## Calculated net spin moments per atom of crystals that contain magnesium

This table collects calculated net spin moments per atom for 9 crystals that contain magnesium, obtained with HSE06 in VASP 6.6.1. All crystal structures had previously been relaxed using r2SCAN. The mean atomic mass follows from the chemical formula alone.

| crystal | structure | net moment per atom (μB) | mean atomic mass (u) |
|---|---|---|---|
| MgFe4NiO8 | R3m | 1.571 | 31 |
| Mg4Zn2CoNiF16 | P-1 | 0.208 | 27 |
| MgCd3Cu2O6 | P31m | 0.167 | 49 |
| KMgNiIO6 | P312 | 0.200 | 34 |
| Mg4ZnNi3O8 | P-6m2 | 0.000 | 29 |
| MgNi2O4 | spinel | 0.286 | 29 |
| Mg2ZnNiO4 | Pm | 0.250 | 30 |
| Mg4Zn3NiO8 | P3m1 | 0.125 | 30 |
| MgCr2S4 | spinel | 0.857 | 37 |

The net spin moment per atom ranges from 0.000 μB for Mg4ZnNi3O8 to 1.571 μB for MgFe4NiO8. Sorting by the net spin moment per atom gives no clear order in the mean atomic mass.